Calculated values of band gap and formation energy for 12 crystals of space group Fdd2 follow. All runs used PBE in VASP.

| crystal | band gap (eV) | formation energy (eV/atom) |
|---|---|---|
| CoAg | 0.0 | 0.42 |
| TiAlAs | 0.0 | -0.56 |
| NaBiS2 | 1.3 | -0.73 |
| Au2Se3 | 0.0 | -0.01 |
| LiMnPO4 | 1.9 | -2.09 |
| ZrSiGe | 0.0 | -0.54 |
| TiGaSb | 0.0 | -0.34 |
| TaNb3Sb4 | 0.0 | -0.11 |
| HfSiGe | 0.0 | -0.46 |
| TiSiGe | 0.0 | -0.46 |
| RbPH2O4 | 5.2 | -1.86 |
| WSb2 | 0.0 | 0.37 |

Where the formation energy is higher, the band gap is mostly smaller. RbPH2O4 runs against this: its formation energy is higher than that of LiMnPO4 (-1.86 eV/atom against -2.09 eV/atom), but its band gap is larger (5.2 eV against 1.9 eV). Series with one element replaced down its group: TiSiGe -0.46 eV/atom, ZrSiGe -0.54 eV/atom, HfSiGe -0.46 eV/atom. The formation energy does not change monotonically.